Lattice parameter a and minimum optical phonon frequency of crystals of space group P-6m2 that contain selenium

Calculated lattice parameter a and minimum optical phonon frequency for 10 crystals of space group P-6m2 that contain selenium follow. Method: LDA, program: SIESTA. The mean atomic mass column comes from the chemical formula, not from the calculations.

| crystal | a (Å) | min. optical phonon at Γ (cm⁻¹) | mean atomic mass (u) |
|---|---|---|---|
| GaTlTeSe | 4.0854 | 17.6 | 120.17 |
| GaInTeSe | 4.0243 | 19.0 | 97.78 |
| WSnSe4 | 3.4784 | 25.4 | 103.07 |
| NbWSe4 | 3.3420 | 26.5 | 98.77 |
| MoTeSe | 3.3885 | 29.7 | 100.84 |
| ReSeS | 3.1592 | 31.3 | 99.08 |
| MoSnSe2S2 | 3.4335 | 35.1 | 72.79 |
| Cu2TeSe | 4.0034 | 96.6 | 83.42 |
| Ca2SeS | 4.8117 | 101.0 | 47.80 |
| Mn2TeSe | 3.7320 | 113.8 | 79.11 |

As a rule, the minimum optical phonon frequency is lower in crystals whose mean atomic mass is higher. MoTeSe and GaInTeSe break the pattern. Mean atomic mass: 100.84 u for MoTeSe, 97.78 u for GaInTeSe. Minimum optical phonon frequency: 29.7 cm⁻¹ for MoTeSe, 19.0 cm⁻¹ for GaInTeSe, so the minimum optical phonon frequency of MoTeSe is higher. Of all entries, Mn2TeSe shows the highest minimum optical phonon frequency (113.8 cm⁻¹) and GaTlTeSe the lowest (17.6 cm⁻¹).